# The densities of states near the Fermi level of crystals that contain silicon

This table gives the densities of states near the Fermi level for 19 crystals that contain silicon. The values come from calculations with PBEsol, done in GPAW. The mean atomic mass follows directly from the formula. No calculation is needed for it.

| crystal | structure | DOS within 0.2 eV of the Fermi level (states/eV per atom) | mean atomic mass (u) |
|---|---|---|---|
| TiNbSiGe | Pmmm | 0.557 | 60.4 |
| Zn3Pt3Si2 | Pmmm | 0.304 | 104.7 |
| Si2Ge3Sn3 | P3m1 | 0.077 | 78.8 |
| Si3SnPbC3 | P3m1 | 0.246 | 55.8 |
| Ta2NbSiC2 | P-3m1 | 0.505 | 84.5 |
| Ni3Pt2RuSi3 | Amm2 | 0.460 | 83.5 |
| WSi2 | Fddd | 0.275 | 80.0 |
| ZrMoSiC | R3m | 0.447 | 56.8 |
| HfTiSiC | Pmn2_1 | 0.344 | 66.6 |
| CoPtSi4 | R-3m | 0.184 | 61.1 |
| Ta2CrSi6 | C222 | 0.393 | 64.7 |
| NbW2Si6 | C222 | 0.243 | 69.9 |
| LuPd2Si2 | I4/mmm | 0.495 | 88.8 |
| Co3Si2 | P-6m2 | 0.903 | 46.6 |
| MgSiBi2 | P3m1 | 0.459 | 117.6 |
| Ti3Ir3Si2Ge | P-62m | 0.674 | 94.3 |
| Co3PtSi4 | Amm2 | 0.591 | 60.5 |
| Si3Ge4C | Cm | 0.136 | 48.3 |
| CoNiIrSi6 | I4mm | 0.284 | 53.2 |

- The density of states near the Fermi level is highest for Co3Si2, with 0.903 states/eV per atom. It is lowest for Si2Ge3Sn3, with 0.077 states/eV per atom.
- In this table, the mean atomic mass and the density of states near the Fermi level show no clear relation.
- The mean atomic mass is almost equal for TiNbSiGe (60.4 u) and CoPtSi4 (61.1 u). The density of states near the Fermi level, however, is 0.557 states/eV per atom for TiNbSiGe and 0.184 states/eV per atom for CoPtSi4.